### Values of volume per atom and density in crystals that contain antimony

We computed the volume per atom and density of 19 crystals that contain antimony at the PBEsol level in Quantum ESPRESSO, and the table gathers the values. The mean atomic mass in the table is not a calculated quantity. It follows directly from the chemical formula.

```json
[
  {"crystal": "BiSb", "structure": "wurtzite", "mean atomic mass (u)": 165.37, "volume per atom (Å³)": 39.79, "density (g/cm³)": 6.902},
  {"crystal": "LaSb", "structure": "rock salt", "mean atomic mass (u)": 130.34, "volume per atom (Å³)": 33.55, "density (g/cm³)": 6.451},
  {"crystal": "In2AuSb3", "structure": "Imm2", "mean atomic mass (u)": 131.98, "volume per atom (Å³)": 32.40, "density (g/cm³)": 6.764},
  {"crystal": "Si3Sb4", "structure": "P6_3", "mean atomic mass (u)": 81.61, "volume per atom (Å³)": 31.43, "density (g/cm³)": 4.311},
  {"crystal": "In2BiSb", "structure": "P4mm", "mean atomic mass (u)": 140.09, "volume per atom (Å³)": 28.32, "density (g/cm³)": 8.214},
  {"crystal": "Ga2In4SbAs5", "structure": "C2", "mean atomic mass (u)": 91.26, "volume per atom (Å³)": 27.28, "density (g/cm³)": 5.555},
  {"crystal": "Ga3InSb2As2", "structure": "Cm", "mean atomic mass (u)": 89.67, "volume per atom (Å³)": 26.87, "density (g/cm³)": 5.542},
  {"crystal": "MgSiSbAs", "structure": "I2_12_12_1", "mean atomic mass (u)": 62.27, "volume per atom (Å³)": 26.37, "density (g/cm³)": 3.922},
  {"crystal": "LaAgSb2", "structure": "P4/nmm", "mean atomic mass (u)": 122.58, "volume per atom (Å³)": 25.52, "density (g/cm³)": 7.975},
  {"crystal": "LaAuSb2", "structure": "P4/nmm", "mean atomic mass (u)": 144.85, "volume per atom (Å³)": 25.28, "density (g/cm³)": 9.514},
  {"crystal": "Mg3Sb2P4", "structure": "P-43m", "mean atomic mass (u)": 48.93, "volume per atom (Å³)": 25.27, "density (g/cm³)": 3.215},
  {"crystal": "Si2Sb2O", "structure": "Cmc2_1", "mean atomic mass (u)": 63.14, "volume per atom (Å³)": 23.28, "density (g/cm³)": 4.503},
  {"crystal": "Al3BSb2As2", "structure": "Pmm2", "mean atomic mass (u)": 60.64, "volume per atom (Å³)": 23.19, "density (g/cm³)": 4.343},
  {"crystal": "PtSb2", "structure": "Pa-3", "mean atomic mass (u)": 146.20, "volume per atom (Å³)": 22.44, "density (g/cm³)": 10.818},
  {"crystal": "Ga3SbPN", "structure": "P3m1", "mean atomic mass (u)": 62.65, "volume per atom (Å³)": 19.58, "density (g/cm³)": 5.312},
  {"crystal": "Mn2InSb", "structure": "P-6m2", "mean atomic mass (u)": 86.61, "volume per atom (Å³)": 18.01, "density (g/cm³)": 7.986},
  {"crystal": "AlSb3AsN3", "structure": "P3m1", "mean atomic mass (u)": 63.65, "volume per atom (Å³)": 17.72, "density (g/cm³)": 5.963},
  {"crystal": "NbVSb2O10", "structure": "Pm", "mean atomic mass (u)": 39.10, "volume per atom (Å³)": 14.65, "density (g/cm³)": 4.431},
  {"crystal": "ScSb5O12", "structure": "R-3m", "mean atomic mass (u)": 46.99, "volume per atom (Å³)": 13.20, "density (g/cm³)": 5.910}
]
```

Crystals with a higher mean atomic mass tend to have a higher density as well, though not necessarily without exceptions. Si3Sb4 and ScSb5O12 run against this pattern. Si3Sb4 has the higher mean atomic mass (81.61 u vs. 46.99 u), and still its density, 4.311 g/cm³, is lower than the 5.910 g/cm³ found for ScSb5O12. The lower density of Si3Sb4 comes from its larger volume per atom. It has 31.43 Å³, compared with 13.20 Å³ for ScSb5O12, and this outweighs its heavier atoms. Looking at the density, the largest value belongs to PtSb2 (10.818 g/cm³) and the smallest to Mg3Sb2P4 (3.215 g/cm³).